The table below lists the calculated Fermi velocity and density of states near the Fermi level of 7 crystals that contain nickel, obtained with LDA in Quantum ESPRESSO. The geometries were taken from an earlier relaxation carried out with PBEsol. The mean atomic mass in the table requires no calculation, since it follows from the formula.

```
crystal   structure  mean Fermi velocity (×10⁵ m/s)  mean atomic mass (u)  DOS within 0.2 eV of the Fermi level (states/eV per atom)
NiCuAgSn      F-43m                             8.4                    87                                                        0.4
TaAl2Ni      I4/mmm                             2.7                    73                                                        0.8
FeNiAsBr       P3m1                             1.8                    67                                                        1.2
MgInNi2     Heusler                             6.0                    64                                                        0.6
Co2NiCu      I4/mmm                             2.7                    60                                                        1.2
CoNi2     CdI2 type                             3.1                    59                                                        1.2
NiSi2      fluorite                             6.8                    38                                                        0.3
```

In this set the density of states near the Fermi level and the Fermi velocity pull in opposite directions: where the density of states near the Fermi level is higher, the Fermi velocity is mostly lower. Still, there are departures from the trend, such as CoNi2 and TaAl2Ni. Here CoNi2 has the higher density of states near the Fermi level, at 1.2 states/eV per atom against 0.8 states/eV per atom, while its Fermi velocity is higher, at 3.1 ×10⁵ m/s against 2.7 ×10⁵ m/s. The highest Fermi velocity in the table belongs to NiCuAgSn (8.4 ×10⁵ m/s), and the lowest to FeNiAsBr (1.8 ×10⁵ m/s).